Calculated mean nearest-neighbour distance, minimum direct gap and density for crystals that contain nitrogen

The table lists mean nearest-neighbour distance, minimum direct gap and density for 21 crystals that contain nitrogen, calculated at the r2SCAN level with VASP. The formula alone fixes the mean atomic mass, so this column is not a computed result.

```
crystal      structure  mean atomic mass (u)  mean nearest-neighbour distance (Å)  minimum direct gap (eV)  density (g/cm³)
Al4As3N          P-43m                    43                               2.1649                      0.3            3.808
Sc4AlIn2N7        I4mm                    38                               2.1676                      0.6            5.532
Al6As3P2N         P3m1                    39                               2.2781                      0.6            3.230
Ca2AuN         Heusler                    73                               2.9079                      0.8            6.385
YSc2N3            C2/m                    37                               2.2750                      0.9            4.859
YScB2N4             Cm                    26                               1.6612                      1.0            3.587
ScIn5N6           P31m                    59                               2.1391                      1.0            6.300
SrCa3Zn2N4        Amm2                    39                               2.0703                      1.2            3.877
YInN2           P2_1/m                    58                               2.3369                      1.2            7.012
Al3In5N8            P1                    48                               1.9713                      1.2            5.930
Zr3N4             R-3m                    47                               2.1522                      1.5            6.339
YSc2In3N6           Cm                    51                               2.2951                      1.5            6.656
Si5PbN8           R-3m                    33                               1.8550                      1.5            5.804
YSc2GaN4          R-3m                    38                               2.2528                      1.8            5.393
Ca2HgC3N6         C2/m                    33                               1.5359                      2.1            3.845
GaB2N3            P3m1                    22                               1.5941                      2.7            4.814
ScAl2N3          I-4m2                    23                               1.9419                      2.9            3.334
ScZn2PN4           I-4                    33                               1.8080                      3.6            4.806
Si2GeN4         P2_1/m                    26                               1.7450                      4.4            3.954
Si5GeN8            I-4                    23                               1.7455                      4.4            3.925
Ba3Si6N2O12        P-3                    35                               1.7736                      5.6            4.184
```

The mean nearest-neighbour distance ranges from 1.5359 Å for Ca2HgC3N6 to 2.9079 Å for Ca2AuN. The mean nearest-neighbour distance tends to follow the mean atomic mass: a higher mean atomic mass usually comes with a larger mean nearest-neighbour distance. The tendency does not hold for Al3In5N8 and YSc2N3. With a higher mean atomic mass (48 u against 37 u), Al3In5N8 still has a smaller mean nearest-neighbour distance (1.9713 Å against 2.2750 Å).